# Table of longitudinal speed of sound, elastic constant C13, Debye temperature and volume per atom for crystals that contain hafnium

The table lists the longitudinal speed of sound, elastic constant C13, Debye temperature and volume per atom of 11 crystals that contain hafnium. All values were calculated with MACE-MPA-0 in MACE.

| crystal | structure | longitudinal speed of sound (km/s) | C13 (GPa) | elastic Debye temperature (K) | volume per atom (Å³) |
|---|---|---|---|---|---|
| Hf2InN | P6_3/mmc | 4.65 | 119.5 | 332.0 | 16.80 |
| Hf8B3NO4 | R-3m | 4.67 | 96.3 | 367.8 | 12.70 |
| HfSi4Ge2C3 | I-4m2 | 5.37 | 93.3 | 326.6 | 15.12 |
| RbHf2InO6 | P4/mmm | 5.55 | 46.0 | 415.2 | 15.37 |
| ZrHf4N5 | I4/m | 6.01 | 160.6 | 470.6 | 11.77 |
| Hf2Mo2CN3 | P3m1 | 6.11 | 169.8 | 471.1 | 11.34 |
| HfVCrN3 | I4mm | 6.15 | 119.7 | 488.6 | 10.11 |
| HfNbN2 | P4/mmm | 6.18 | 169.5 | 436.4 | 11.35 |
| ZrHfN2 | P4/mmm | 6.46 | 151.0 | 504.2 | 11.94 |
| HfSiCN | P4/mmm | 6.53 | 160.5 | 533.5 | 10.90 |
| Hf2TiC2N | I4mm | 7.08 | 127.6 | 620.9 | 11.54 |

In this table, the Debye temperature tends to be higher where the longitudinal speed of sound is higher. HfNbN2 has a higher longitudinal speed of sound than Hf2Mo2CN3, at 6.18 km/s against 6.11 km/s. Yet its Debye temperature is lower, at 436.4 K against 471.1 K. The longitudinal speed of sound ranges from 4.65 km/s for Hf2InN to 7.08 km/s for Hf2TiC2N. Whether each of these crystals can be made is not shown by the calculations. Some are known only in theory.